Shear modulus and elastic constant C13 of crystals that contain chlorine, calculated values

The table below gives the shear modulus and elastic constant C13 of 7 crystals that contain chlorine, all calculated with r2SCAN in the unnamed plane-wave code.

| crystal | structure | shear modulus (GPa) | C13 (GPa) |
|---|---|---|---|
| Rb3Mo2Cl9 | P6_3/mmc | 7.63 | 6.68 |
| SrNiCl6 | R-3m | 9.13 | 21.31 |
| BaSrBiCl | P4/mmm | 17.53 | 5.78 |
| Li2HCl | R-3m | 18.17 | 9.29 |
| BaClF | P4/nmm | 20.86 | 37.21 |
| CoPtCl6 | R-3 | 25.43 | 32.67 |
| ThNCl | P4/nmm | 44.83 | 60.56 |

As a tendency, a higher shear modulus goes with a higher elastic constant C13. Compare BaSrBiCl with Rb3Mo2Cl9: shear modulus 17.53 GPa against 7.63 GPa, elastic constant C13 5.78 GPa against 6.68 GPa. The shear modulus of BaSrBiCl is higher, and still its elastic constant C13 is lower. The shear modulus is highest for ThNCl (44.83 GPa) and lowest for Rb3Mo2Cl9 (7.63 GPa).